For 6 crystals of space group R-3m, the table gives the minimum optical phonon frequency, refractive index and density. These are calculated values, obtained with r2SCAN in the unnamed code.

```
crystal  min. optical phonon at Γ (cm⁻¹)  long-wavelength refractive index  density (g/cm³)
ScGaN2                             138.2                               2.8            5.714
LiCoO2                             248.1                               2.5            5.117
BaSrTe2                             78.2                               2.3            4.887
YAgO2                               88.9                               2.1            5.759
Cs2O                                50.7                               2.0            4.556
BaTiF6                             -38.4                               1.6            4.342
```

The density spans a range from 4.342 g/cm³ for BaTiF6 up to 5.759 g/cm³ for YAgO2, which mark the lowest and highest values in the set. As a rough rule in this set, the higher the minimum optical phonon frequency, the higher the density, with some pairs breaking the pattern. LiCoO2 runs against this trend. Its minimum optical phonon frequency is higher than that of YAgO2 (248.1 cm⁻¹ against 88.9 cm⁻¹), yet its density is lower (5.117 g/cm³ against 5.759 g/cm³).

In the phonon table, a negative frequency stands for an imaginary one. An imaginary frequency means the structure is not stable in this form.